The table lists the elastic constant C13 and Poisson's ratio of 9 crystals of three elements, as calculated with PBEsol+D3 in SIESTA 5.4.2.

| crystal | structure | C13 (GPa) | Poisson's ratio |
|---|---|---|---|
| ZnGeBr6 | R3 | 7.5 | 0.259 |
| Rb3BrCl2 | P-3m1 | 12.1 | 0.289 |
| Ca2AsCl | R-3m | 25.8 | 0.244 |
| MgCdTe2 | R3m | 30.2 | 0.371 |
| Mg3Te2S | I-4m2 | 43.3 | 0.378 |
| MgCdS2 | R3m | 45.6 | 0.379 |
| ZnCdSe2 | P3m1 | 48.4 | 0.379 |
| Cd4TeS3 | P3m1 | 51.4 | 0.409 |
| Zn3Te2S | I-4m2 | 64.8 | 0.352 |

The highest Poisson's ratio in the table is found for Cd4TeS3 (0.409), the lowest for Ca2AsCl (0.244). A tendency can be seen for the elastic constant C13 to be higher in crystals whose Poisson's ratio is higher. MgCdS2 and Zn3Te2S go against this. Although the Poisson's ratio of MgCdS2 (0.379) is higher than that of Zn3Te2S (0.352), a lower elastic constant C13 is obtained for MgCdS2: 45.6 GPa against 64.8 GPa. Among the listed crystals, 4 contain cadmium. Their mean Poisson's ratio is 0.385, against 0.304 for the others.